## The mean nearest-neighbour distance and work function of films with (001) faces that contain platinum

For 7 films with (001) faces that contain platinum, the mean nearest-neighbour distance and work function were calculated with PBEsol using GPAW, and the results are given in the following table.

| crystal | crystal structure | film | mean nearest-neighbour distance (Å) | work function (eV) |
|---|---|---|---|---|
| PtSi(001) | Pnma | 11.9 Å | 2.41 | 4.76 |
| Zn3HgPt2(001) | – | 7 Å, Hg at the surface | 2.55 | 4.48 |
| PtGe2(001) | Pnnm | 4.4 Å | 2.46 | 4.83 |
| PtGe(001) | Pnma | 12.2 Å | 2.48 | 4.65 |
| PtSn4(001) | Ccce | 6.4 Å | 2.64 | 4.27 |
| Pt2Ge3(001) | Pnma | 9.3 Å | 2.46 | 4.69 |
| PtMo(001) | Pmma | 9.8 Å | 2.69 | 5.22 |

The largest mean nearest-neighbour distance in the table was that of PtMo(001) (2.69 Å), and the smallest was that of PtSi(001) (2.41 Å). No clear relation between the mean nearest-neighbour distance and the work function was apparent in this table.